**Table of change in volume per atom, substitution energy and distance to the site's neighbours for point defects in crystals that contain germanium**

SevenNet-l3i5 calculations in SevenNet gave the change in volume per atom, substitution energy and distance to the site's neighbours listed here for 11 point defects in crystals that contain germanium.

| crystal | crystal structure | defect | change in volume (%) | substitution energy (eV) | mean distance to neighbours (Å) |
|---|---|---|---|---|---|
| GeSn | P3m1 | Si-doped, cell of 24 atoms | -0.83 | 0.15 | 2.47 |
| SiGe | P3m1 | S-doped, cell of 24 atoms | -0.44 | 0.53 | 2.41 |
| Co3IrSi3Ge | R3 | Ru-doped, cell of 32 atoms | -0.30 | 0.08 | 2.63 |
| CaGaGe | P6_3/mmc | Al-doped, cell of 36 atoms | 0.03 | 0.48 | 2.51 |
| Si2Ge3Sn | P3m1 | As-doped, cell of 24 atoms | 0.18 | 0.30 | 2.48 |
| Si3Ge5 | Cm | Al-doped, cell of 32 atoms | 0.40 | 0.29 | 2.47 |
| Ge | P6_3/mmc | In-doped, cell of 36 atoms | 1.32 | 0.48 | 2.65 |
| WSiGe | C2/m | Sb-doped, cell of 36 atoms | 1.41 | 1.45 | 2.78 |
| GeN2 | Pa-3 | B-doped, cell of 24 atoms | 1.71 | 0.39 | 1.41 |
| Si3Ge3N8 | Pm | Sn-doped, cell of 28 atoms | 4.57 | 3.91 | 2.00 |
| Ge3N4 | I-43d | S-doped, cell of 28 atoms | 5.75 | 1.74 | 2.25 |

On the whole, a higher substitution energy went with a larger change in volume per atom in this table. Against this tendency, S-doped SiGe had a higher substitution energy than Al-doped Si3Ge5 (0.53 eV and 0.29 eV) but a smaller change in volume per atom (-0.44 % and 0.40 %). In substitution energy, the table spanned 0.08 eV (Ru-doped Co3IrSi3Ge) to 3.91 eV (Sn-doped Si3Ge3N8). Crystals that contain nitrogen, 3 in all, averaged 2.01 eV in substitution energy, against 0.47 eV for the remaining ones.

The energies listed are for neutral defects, where atoms were exchanged with the pure elements.